The table holds calculated ionisation energy and minimum direct gap. It covers 14 films that contain silicon. The method is PBE0@PBE, and the program is GPAW. Geometries were taken from a PBE relaxation done beforehand.

```
crystal        crystal structure             film  ionisation energy (eV)  minimum direct gap (eV)
SiSnC2(11-20)             P6_3mc            6.7 Å                   5.754                    2.081
Si5Ge(11-20)                P3m1  5.9 Å, H-capped                   5.569                    2.816
HfSiO4(110)                F-43m           11.7 Å                   7.206                    3.357
SiGe5(100)                  Imm2  4.0 Å, H-capped                   5.751                    3.486
MgSiN2(11-20)               P3m1            4.7 Å                   6.417                    3.538
SiSe2(110)                 I-42d            8.0 Å                   7.243                    3.570
Si3N4(0001)               P6_3/m            5.9 Å                   7.433                    4.378
SiC(10-10)                P6_3mc  5.4 Å, H-capped                   6.094                    4.883
Si2N2O(010)               Cmc2_1            8.3 Å                   7.874                    5.236
SiGeN2O(100)                P2_1           14.5 Å                   8.137                    5.243
SiGeO4(100)                 Cmmm            6.1 Å                   9.998                    5.547
Si2CN4(100)                 Aea2           11.1 Å                   7.833                    5.897
MgSiO3(0001)                 R-3            9.1 Å                   6.909                    6.402
SiO2(100)                 rutile            8.5 Å                  10.428                    7.265
```

The ionisation energy ranges from 5.569 eV for Si5Ge(11-20) to 10.428 eV for SiO2(100). A larger minimum direct gap tends to go with a higher ionisation energy. Compare MgSiO3(0001) with Si2N2O(010). The minimum direct gap of MgSiO3(0001), 6.402 eV, is larger than the 5.236 eV of Si2N2O(010). The ionisation energy of MgSiO3(0001), 6.909 eV, is lower than the 7.874 eV of Si2N2O(010). This goes against the tendency. The 6 crystals that contain oxygen have a mean ionisation energy of 8.425 eV. The others have a mean of 6.512 eV.